Below are distance to the site's neighbours, change in volume per atom and density of states near the Fermi level of 10 point defects in crystals that contain tin. All values come from PBEsol calculations in VASP.

\begin{tabular}{lrrrrr}
\hline
crystal & crystal structure & defect & mean distance to neighbours (Å) & change in volume (\%) & DOS within 0.4 eV of the Fermi level (states/eV per atom) \\
\hline
SnC & Pnnm & 12.5\% As & 2.12 & -1.96 & 0.218 \\
Si3Ge3SnC & Pmm2 & Ga-doped, cell of 32 atoms & 2.48 & -2.24 & 0.153 \\
Si2Ge5Sn3 & R3m & 6.67\% As & 2.56 & 0.62 & 0.138 \\
Si7Ge3Sn2 & P3m1 & Sb-doped, cell of 36 atoms & 2.57 & -0.03 & 0.203 \\
Si2GeSn & P3m1 & 25\% Mg & 2.58 & -1.26 & 0.179 \\
Li3Ag3Sn2 & Pmmm & 8.33\% Zn & 2.88 & -0.32 & 0.308 \\
AuSn4 & Ccce & 25\% Ag & 2.88 & 0.25 & 0.407 \\
Ag3Sn & Pmmn & Pd-doped, cell of 32 atoms & 2.92 & -0.71 & 0.271 \\
SrLiSn & P6\_3/mmc & 25\% In & 2.93 & 1.49 & 0.300 \\
Pt2Sn3 & P6\_3/mmc & 5.56\% Bi & 2.94 & 0.78 & 0.329 \\
\hline
\end{tabular}

In most cases, the distance to the site's neighbours increases as the density of states near the Fermi level does. AuSn4 with 25% Ag departs from this. Its density of states near the Fermi level is higher than that of SrLiSn with 25% In (0.407 states/eV per atom against 0.300 states/eV per atom), yet its distance to the site's neighbours is smaller (2.88 Å against 2.93 Å). Likewise, SnC with 12.5% As combines a higher density of states near the Fermi level than Si2Ge5Sn3 with 6.67% As (0.218 states/eV per atom versus 0.138 states/eV per atom) with a smaller distance to the site's neighbours (2.12 Å versus 2.56 Å). Of the crystals listed, AuSn4 with 25% Ag has the highest density of states near the Fermi level (0.407 states/eV per atom) and Si2Ge5Sn3 with 6.67% As the lowest density of states near the Fermi level (0.138 states/eV per atom). Averaged over the 4 crystals that contain germanium, the density of states near the Fermi level is 0.168 states/eV per atom. For the rest it is 0.305 states/eV per atom.